# Computed values of Young's modulus and mean nearest-neighbour distance for crystals of space group R3m

The table below lists the Young's modulus and mean nearest-neighbour distance of 7 crystals of space group R3m. All values were calculated with PET-MAD-S 1.6 using UPET.

| crystal | Young's modulus (GPa) | mean nearest-neighbour distance (Å) |
|---|---|---|
| Ga4P3N | 137.8 | 2.2020 |
| ZrGeSn3C3 | 107.3 | 2.2636 |
| Al3In4P7 | 93.1 | 2.4395 |
| Al3GaSbAs3 | 91.4 | 2.4978 |
| TiRe3Te4S4 | 68.0 | 2.4826 |
| Ga6InSb7 | 67.3 | 2.6662 |
| RbK2Au3Sb2 | 21.2 | 3.0474 |

Among the crystals listed, Ga4P3N has the highest Young's modulus, at 137.8 GPa, whereas the lowest Young's modulus, 21.2 GPa, belongs to RbK2Au3Sb2. In general, a higher Young's modulus is accompanied by a smaller mean nearest-neighbour distance, although the relation is not strict. An exception is provided by Al3GaSbAs3 and TiRe3Te4S4. The Young's modulus is higher for Al3GaSbAs3, at 91.4 GPa compared with 68.0 GPa, yet the mean nearest-neighbour distance of Al3GaSbAs3 is larger, at 2.4978 Å compared with 2.4826 Å. The mean Young's modulus is 60.0 GPa among the 3 crystals that contain antimony and 101.5 GPa among the remaining ones.